The following table gathers 16 films that contain oxygen, together with their mean nearest-neighbour distance and surface energy as calculated at the PET-OMat-S level in UPET 0.3.1.

```
crystal,crystal structure,film,mean nearest-neighbour distance (Å),surface energy (J/m²)
LaBiSe2O(100),P4/nmm,6.2 Å,2.55,0.566
ZrSO(100),P4/nmm,14.4 Å,2.33,0.757
KBiO3(11-20),R-3c,12.1 Å,2.22,0.627
In2O3(0001),R-3c,4.8 Å,2.05,1.077
ZrO2(100),P4_2/nmc,7.2 Å,2.03,0.909
TaCrO4(010),Cmmm,13.1 Å,1.98,0.582
SrCaTi2O6(100),I-42m,5.4 Å,1.97,0.716
HfTiO4(100),P2_1,9.7 Å,1.95,1.211
Ta2O5(010),Cmmm,19.7 Å,1.95,0.626
CdMoSnO6(11-20),P312,10.7 Å,1.94,0.842
LiNbO3(0001),R-3,4.7 Å,1.92,0.227
Cu3AuO2(0001),R-3m,5.8 Å,1.91,0.480
CuO(101),P4_2/mmc,12.8 Å,1.90,0.669
VO2(100),P4_2/mnm,9.1 Å,1.87,1.030
ZrSiO4(100),I-4m2,9.3 Å,1.82,0.735
SiGeO4(001),P-42_1m,11.2 Å,1.81,2.299
```

The surface energy is highest for SiGeO4(001), at 2.299 J/m², and lowest for LiNbO3(0001), at 0.227 J/m². For this set of crystals, the surface energy neither rises nor falls in any recognisable way with the mean nearest-neighbour distance. Although the mean nearest-neighbour distance of ZrSiO4(100) (1.82 Å) is close to that of SiGeO4(001) (1.81 Å), the surface energy is 0.735 J/m² for ZrSiO4(100) and 2.299 J/m² for SiGeO4(001).